This table covers 6 sheets that contain tellurium. The columns give mean nearest-neighbour distance, band gap and ionisation energy, calculated with PBE+D4 using VASP.

| crystal | form | mean nearest-neighbour distance (Å) | band gap (eV) | ionisation energy (eV) |
|---|---|---|---|---|
| Bi2Te3 | 3 layers | 3.10 | 0.460 | 4.9 |
| Bi2Te2Se | 3 layers | 3.05 | 0.388 | 5.0 |
| Sb2Te3 | 2 layers | 2.90 | 0.524 | 4.6 |
| Sb2TeSe2 | 3 layers | 2.88 | 0.341 | 5.0 |
| InTe | single layer | 2.82 | 1.636 | 5.5 |
| GaTe | single layer | 2.55 | 1.555 | 5.3 |

Of all entries, Bi2Te3 has the largest mean nearest-neighbour distance (3.10 Å). GaTe has the smallest (2.55 Å). The mean nearest-neighbour distance and the ionisation energy tend to move in opposite directions. The tendency does not hold for Bi2Te3 and Sb2Te3. Bi2Te3 has a larger mean nearest-neighbour distance (3.10 Å vs. 2.90 Å). Its ionisation energy is nonetheless higher (4.9 eV vs. 4.6 eV).